# Density and volume per atom in crystals that contain oxygen

For 12 crystals that contain oxygen I give here the density and volume per atom. The values come from my own calculations with PET-OMat-S+D3(BJ), run in UPET 0.3.1. The column of mean atomic mass needs no calculation, since the formula fixes it.

```
crystal       structure  density (g/cm³)  volume per atom (Å³)  mean atomic mass (u)
SiGeO4          P-42_1m              5.2                   8.7                 27.45
TiGeO4             Cmmm              5.1                  10.1                 30.75
Li2La2Ti3O10     I4/mmm              5.1                  11.4                 35.02
SrCu2B2O6        I4/mcm              4.1                  12.3                 30.21
Sr2TiSnO6          I4/m              5.7                  12.7                 43.78
Zr3HfO8            C2/m              6.3                  12.8                 48.35
ZrO2           P4_2/mnm              5.3                  12.9                 41.07
ZrTiO4             P2/c              4.3                  12.9                 33.85
LaTaO4             P2/c              7.7                  13.8                 63.98
Al2Ge4O11           P-1              3.6                  14.0                 30.62
LaLuO3           P2_1/m              8.4                  14.2                 72.38
ZnSn7O8            Pmm2              6.2                  17.2                 64.02
```

I find the largest volume per atom for ZnSn7O8 and the smallest for SiGeO4, at 17.2 Å³ and 8.7 Å³ respectively. I see a general tendency for the volume per atom to be larger in crystals whose mean atomic mass is higher. Sr2TiSnO6 has a higher mean atomic mass than Al2Ge4O11 (43.78 u against 30.62 u), yet its volume per atom is smaller: 12.7 Å³ against 14.0 Å³. With mean atomic masses of 30.75 u and 30.62 u, TiGeO4 and Al2Ge4O11 are almost alike in this respect. Their volumes per atom, 10.1 Å³ and 14.0 Å³, are not.